**Young's modulus, elastic constant C13 and density across crystals of space group P-4m2**

So what we're looking at is Young's modulus, elastic constant C13 and density for 10 crystals of space group P-4m2, all calculated with PET-OMat-S in UPET. Whether all of these crystals can be made is a separate question that calculations of this kind do not answer, since some exist only on paper.

```
crystal	Young's modulus (GPa)	C13 (GPa)	density (g/cm³)
Al2GaTlSb4	57.5	31.8	5.25
TiAl2GaAs4	59.9	51.2	4.07
NbFeN2	66.5	81.5	6.26
CuInS2	67.4	54.3	4.63
Hf2AgSb3	94.4	61.3	9.99
GaAlAs2	98.0	44.5	4.32
NiPd2PtSi2	114.9	144.2	9.67
Y2FeRuSi2	131.1	61.3	5.84
MnAl2ReSi2	162.1	91.9	6.40
BiVO4	214.7	86.9	7.90
```

A crystal with a higher elastic constant C13 here usually also has a higher density, though it isn't a strict rule. Against the trend, MnAl2ReSi2 has a higher elastic constant C13 than Hf2AgSb3, 91.9 GPa against 61.3 GPa, and a density that is lower, 6.40 g/cm³ against 9.99 g/cm³.

Among these crystals, Hf2AgSb3 has the highest density, 9.99 g/cm³, while TiAl2GaAs4 has the lowest, 4.07 g/cm³. The 3 crystals that contain gallium have a mean density of 4.55 g/cm³, and the rest have one of 7.24 g/cm³.